# Substitution energy, maximum gap near the Fermi level and change in volume per atom for point defects in crystals that contain silicon

Calculated substitution energy, maximum gap near the Fermi level and change in volume per atom for 15 point defects in crystals that contain silicon are given in the table. The calculations used PBE as implemented in VASP 6.6.1.

<table>
<tr><th>crystal</th><th>crystal structure</th><th>defect</th><th>substitution energy (eV)</th><th>max. gap near the Fermi level (eV)</th><th>change in volume (%)</th></tr>
<tr><td>Si7Ge3</td><td>R3m</td><td>As-doped, cell of 30 atoms</td><td>0.55</td><td>0.419</td><td>-0.1</td></tr>
<tr><td>Si3N4</td><td>P6_3/m</td><td>Al-doped, cell of 28 atoms</td><td>1.28</td><td>4.197</td><td>1.7</td></tr>
<tr><td>Si3GeC4</td><td>P3m1</td><td>As-doped, cell of 32 atoms</td><td>3.65</td><td>0.304</td><td>4.8</td></tr>
<tr><td>Na2AlInSi4O12</td><td>C2</td><td>Li-doped, cell of 40 atoms</td><td>-0.16</td><td>4.238</td><td>-0.8</td></tr>
<tr><td>ZrSiO4</td><td>I-4m2</td><td>Ti-doped, −3.6% biaxial strain in the (001) plane, cell of 30 atoms</td><td>0.24</td><td>2.517</td><td>-1.6</td></tr>
<tr><td>SiSn3O8</td><td>Cmmm</td><td>Bi-doped, cell of 24 atoms</td><td>2.77</td><td>0.591</td><td>3.5</td></tr>
<tr><td>ZrHfSi2O8</td><td>I-4</td><td>Ge-doped, cell of 24 atoms</td><td>3.23</td><td>4.213</td><td>1.7</td></tr>
<tr><td>SiC2N4</td><td>Pn-3m</td><td>B-doped, cell of 28 atoms</td><td>0.42</td><td>3.879</td><td>-0.7</td></tr>
<tr><td>Si3SnC4</td><td>P3m1</td><td>B-doped, cell of 32 atoms</td><td>0.88</td><td>0.383</td><td>0.7</td></tr>
<tr><td>Si5SnC6</td><td>P31m</td><td>Al-doped, cell of 36 atoms</td><td>1.29</td><td>2.456</td><td>0.9</td></tr>
<tr><td>Zn2SiSnO6</td><td>R3</td><td>Cu-doped, cell of 40 atoms</td><td>2.39</td><td>1.015</td><td>-0.1</td></tr>
<tr><td>SiC</td><td>wurtzite</td><td>P-doped, cell of 36 atoms</td><td>2.40</td><td>2.313</td><td>-0.4</td></tr>
<tr><td>HfSi2SnO8</td><td>Cmm2</td><td>Cl-doped, cell of 24 atoms</td><td>3.76</td><td>0.991</td><td>7.6</td></tr>
<tr><td>SiO2</td><td>R32</td><td>Ga-doped, cell of 27 atoms</td><td>5.60</td><td>4.956</td><td>3.5</td></tr>
<tr><td>Si</td><td>diamond</td><td>B-doped, cell of 32 atoms</td><td>0.66</td><td>0.546</td><td>-2.9</td></tr>
</table>

- At the upper end of the substitution energy values is Ga-doped SiO2 with 5.60 eV. At the lower end is Li-doped Na2AlInSi4O12 with -0.16 eV.
- The change in volume per atom and the substitution energy broadly rise together. Crystals with a larger change in volume per atom mostly also have a higher substitution energy.
- An exception is Al-doped Si3N4: its change in volume per atom (1.7 %) is larger than that of P-doped SiC (-0.4 %), yet its substitution energy (1.28 eV) is lower than that of P-doped SiC (2.40 eV).

The defect energies are for neutral defects, with atoms exchanged against the pure elements.